Table of defect formation energy, maximum shift of a host atom and density of states near the Fermi level for hydrogen interstitials

For 9 hydrogen interstitials I calculated the defect formation energy, maximum shift of a host atom and density of states near the Fermi level with PBEsol, using VASP 6.6.1. The results are in the table below.

```
crystal,crystal structure,defect,defect formation energy (eV),max. shift of a host atom (Å),DOS within 0.4 eV of the Fermi level (states/eV per atom)
Ba2LaTaCu2O8,P4/mmm,"H interstitial, cell of 29 atoms",2.82,0.143,0.2
ReWO6,P4/mmm,"H interstitial, cell of 33 atoms",1.43,0.147,0.2
TiNbCN,R3m,"H interstitial, cell of 29 atoms",1.55,0.149,0.3
AgO,P4_2/mmc,"H interstitial, cell of 33 atoms",1.65,0.083,0.5
Ti3TaSi4,Pmmm,"H interstitial, cell of 33 atoms",0.61,0.334,0.6
Nb2AlCu,Pmmm,"H interstitial, cell of 33 atoms",-0.54,0.072,0.6
Fe,bcc,"H interstitial, cell of 33 atoms",0.17,0.079,0.9
CuIr,WC type,"H interstitial, cell of 37 atoms",0.22,0.062,1.0
Pd,P6_3/mmc,"H interstitial, cell of 37 atoms",-0.28,0.027,1.7
```

On the whole, defect formation energy falls as density of states near the Fermi level rises in this table, with some exceptions. One case against the trend: for the H interstitial in CuIr the density of states near the Fermi level is 1.0 states/eV per atom and the defect formation energy is 0.22 eV, for the H interstitial in Nb2AlCu the density of states near the Fermi level is 0.6 states/eV per atom and the defect formation energy is -0.54 eV. The higher density of states near the Fermi level here comes with the higher defect formation energy. Mean defect formation energy: 1.97 eV for the 3 crystals that contain oxygen, 0.29 eV for all others. Defect formation energy ranges from -0.54 eV for the H interstitial in Nb2AlCu up to 2.82 eV for the H interstitial in Ba2LaTaCu2O8. The defects are neutral, and their energies are for atoms exchanged with the pure elements.